Below, 12 films with (110) faces are listed together with their electron affinity and minimum direct gap. All values were computed in VASP with TPSS. Prior to these calculations, all structures were relaxed with PBEsol.

```
crystal,crystal structure,film,electron affinity (eV),minimum direct gap (eV)
GeSnTeSe(110),P4mm,11.8 Å,3.65,0.673
In3As2P(110),C222_1,11.4 Å,3.84,1.141
AlSb(110),zinc blende,10.9 Å,4.36,1.193
CdSe(110),zinc blende,12.9 Å,4.34,1.367
In2Se3(110),Imm2,11.6 Å,4.56,1.407
Pb2SeS(110),P4/mmm,6.0 Å,2.88,1.440
Mg3ZnO4(110),–,"12 Å, Zn at the surface",4.20,1.531
MgO(110),–,"12 Å, Mg at the surface",2.24,2.342
K2HgO2(110),I4/mmm,8.3 Å,1.63,2.483
RbH(110),rock salt,16.8 Å,0.72,3.030
ZrHfO4(110),I4_1/a,3.6 Å,2.25,3.899
CsCl(110),CsCl type,8.6 Å,0.83,4.613
```

Electron affinity and minimum direct gap are negatively correlated in this set: crystals whose electron affinity is larger mostly have a smaller minimum direct gap. This does not apply to every pair. In2Se3(110) has a larger electron affinity than GeSnTeSe(110) (4.56 eV and 3.65 eV) and nevertheless a larger minimum direct gap (1.407 eV and 0.673 eV).